This table gathers calculated values of the electron affinity, band gap and ionisation energy for 9 films that contain oxygen. All of them come from vdW-DF-cx calculations run in SIESTA. Structural relaxation was carried out earlier with PBE, and the relaxed structures served as input for these calculations.

```
crystal	crystal structure	film	electron affinity (eV)	band gap (eV)	ionisation energy (eV)
HfO2(100)	P4_2/nmc	3.6 Å	2.26	3.930	6.19
Na2HgO2(110)	I4/mmm	7.4 Å	2.58	1.930	4.51
Ta2O5(010)	Cmmm	19.7 Å	4.70	0.825	5.53
TaAlN2O(010)	Cc	12.2 Å	3.58	1.405	4.99
GeSnO4(100)	Cmmm	6.5 Å	7.05	1.002	8.05
ScAl2InO6(001)	P2_1/c	5.1 Å	4.38	2.155	6.54
ZrTiO4(100)	P-42_1m	7.2 Å	4.80	2.511	7.31
InCuO2(11-20)	R-3m	5.0 Å	4.35	0.311	4.66
BaSrO2(11-20)	R-3m	5.7 Å	0.85	0.954	1.81
```

In general, a larger electron affinity goes along with a higher ionisation energy in these crystals, with some exceptions. The comparison between InCuO2(11-20) and HfO2(100) departs from this pattern, since InCuO2(11-20) has the larger electron affinity, 4.35 eV against 2.26 eV, while its ionisation energy is lower, 4.66 eV against 6.19 eV.